We calculated volume per atom, formation energy and density for 9 crystals that contain germanium. The method was PBEsol+D3(BJ), and the program was GPAW. No calculation was needed for the mean atomic mass. The formula gives it.

| crystal | mean atomic mass (u) | volume per atom (Å³) | formation energy (eV/atom) | density (g/cm³) |
|---|---|---|---|---|
| Li2MgGeO4 (C2/m) | 22 | 8.6 | -2.2846 | 4.207 |
| Li2CdGeO4 (C2/m) | 33 | 9.9 | -1.7678 | 5.512 |
| ZnGeN2 (R3m) | 42 | 11.3 | -0.1743 | 6.081 |
| GeC (P6_3mc) | 42 | 11.8 | 0.3423 | 5.950 |
| GeC (NiAs type) | 42 | 10.2 | 1.1984 | 6.872 |
| GeC (zinc blende) | 42 | 11.8 | 0.3430 | 5.942 |
| GeC (P3m1) | 42 | 11.8 | 0.3426 | 5.947 |
| GeSnC2 (P-4m2) | 54 | 13.6 | 0.5729 | 6.568 |
| ZnGeAsP (P3m1) | 61 | 20.6 | -0.0693 | 4.922 |

Crystals with a higher formation energy mostly have a higher density as well. One exception involves GeC (zinc blende) and ZnGeN2. Of the two, GeC (zinc blende) has the higher formation energy, 0.3430 eV/atom to -0.1743 eV/atom. Its density, at 5.942 g/cm³, is lower than the 6.081 g/cm³ of ZnGeN2. Averaged over the 5 crystals that contain carbon, the density is 6.256 g/cm³. The remaining crystals give 5.181 g/cm³. The highest density belongs to GeC (NiAs type). The lowest belongs to Li2MgGeO4.